## Computed net spin moment per atom and bulk modulus of crystals that contain gold

I ran PBEsol calculations in GPAW for 7 crystals that contain gold, and the table gives their net spin moment per atom and bulk modulus.

| crystal | structure | net moment per atom (μB) | bulk modulus (GPa) |
|---|---|---|---|
| TiAu | CsCl type | 0.381 | 150 |
| Ni3Au | Cu3Au type | 0.407 | 222 |
| MnZn2Au | P4/mmm | 0.655 | 137 |
| CrAu3 | Cu3Au type | 1.135 | 169 |
| Co3Au | Cu3Au type | 1.265 | 230 |
| Mn2AuIr | P4/mmm | 1.670 | 132 |
| Fe3Au | Cu3Au type | 1.948 | 191 |

The bulk modulus does not follow the net spin moment per atom in any clear way here. In this set, Co3Au has the highest bulk modulus and Mn2AuIr the lowest bulk modulus, with values of 230 GPa and 132 GPa.